Mean nearest-neighbour distance, density and formation energy in crystals of space group I-4m2

I calculated the mean nearest-neighbour distance, density and formation energy of 13 crystals of space group I-4m2 with PBE, using Quantum ESPRESSO 7.5, and the table lists the results. Of the quantities listed, only the mean atomic mass is not a calculated value, because it is given by the formula.

| crystal | mean nearest-neighbour distance (Å) | density (g/cm³) | formation energy (eV/atom) | mean atomic mass (u) |
|---|---|---|---|---|
| Cd5Te3Se2 | 2.774 | 5.43 | −0.504 | 110.3 |
| SiGe3Pb4C8 | 2.059 | 8.14 | 0.935 | 73.2 |
| TiMoN | 2.083 | 7.25 | −0.821 | 52.6 |
| Si5Ge | 2.379 | 2.82 | 0.011 | 35.5 |
| ScGeSbTe2Se2 | 2.837 | 5.43 | −0.513 | 93.2 |
| Mg5Te2SeS2 | 2.599 | 3.09 | −1.141 | 52.0 |
| YTaO4 | 2.023 | 6.19 | −3.209 | 55.6 |
| GeBiSbSe4 | 2.840 | 6.19 | −0.185 | 102.8 |
| CaFeCoAs2 | 2.483 | 6.00 | −0.536 | 60.9 |
| GeSb2Te4 | 3.027 | 6.05 | −0.005 | 118.1 |
| Ga5As2P3 | 2.412 | 4.48 | −0.386 | 59.1 |
| InSi | 2.798 | 5.47 | 0.430 | 71.5 |
| FeCoB2 | 1.954 | 7.13 | −0.358 | 34.1 |

No crystal here exceeds the mean nearest-neighbour distance of GeSb2Te4, which is 3.027 Å, and none falls below that of FeCoB2, which is 1.954 Å. I see a general tendency for the mean atomic mass to be higher in crystals whose mean nearest-neighbour distance is larger.

Compare Mg5Te2SeS2 and SiGe3Pb4C8. Although the mean nearest-neighbour distance of Mg5Te2SeS2 (2.599 Å) is larger than that of SiGe3Pb4C8 (2.059 Å), the mean atomic mass of Mg5Te2SeS2 (52.0 u) is lower than that of SiGe3Pb4C8 (73.2 u). Cd5Te3Se2 and InSi have nearly the same mean nearest-neighbour distance, 2.774 Å and 2.798 Å, but clearly different mean atomic masses: 110.3 u and 71.5 u.